## Elastic constant C13, Young's modulus and longitudinal speed of sound for a set of crystals that contain silicon

Calculations with PET-OMAD-S, performed in UPET 0.3.1, yield the elastic constant C13, Young's modulus and longitudinal speed of sound of the 9 crystals that contain silicon listed below.

\begin{tabular}{lrrr}
\hline
crystal & C13 (GPa) & Young's modulus (GPa) & longitudinal speed of sound (km/s) \\
\hline
Zr3Si3N8 (P31c) & 104 & 104 & 7.02 \\
ZrCo2Si2 (I4/mmm) & 119 & 268 & 6.95 \\
HfV2SiC4 (P3m1) & 112 & 192 & 6.66 \\
Si5Sn (I-4m2) & 57 & 97 & 6.25 \\
W3Si4 (I4/mmm) & 136 & 375 & 6.10 \\
TiWSi2 (P-6m2) & 160 & 191 & 5.76 \\
SrSi2 (CdI2 type) & 35 & 79 & 5.24 \\
ZrPt2Si2 (I4/mmm) & 162 & 151 & 4.79 \\
LiSiGe (R3m) & -1 & 68 & 4.74 \\
\hline
\end{tabular}

The Young's modulus and the elastic constant C13 tend to rise together across the table. Of ZrCo2Si2 and ZrPt2Si2, it is ZrCo2Si2 that has the higher Young's modulus (268 GPa, against 151 GPa for ZrPt2Si2). Its elastic constant C13, however, is lower: 119 GPa against 162 GPa. Of all crystals listed, ZrPt2Si2 has the highest elastic constant C13 (162 GPa) and LiSiGe the lowest (−1 GPa).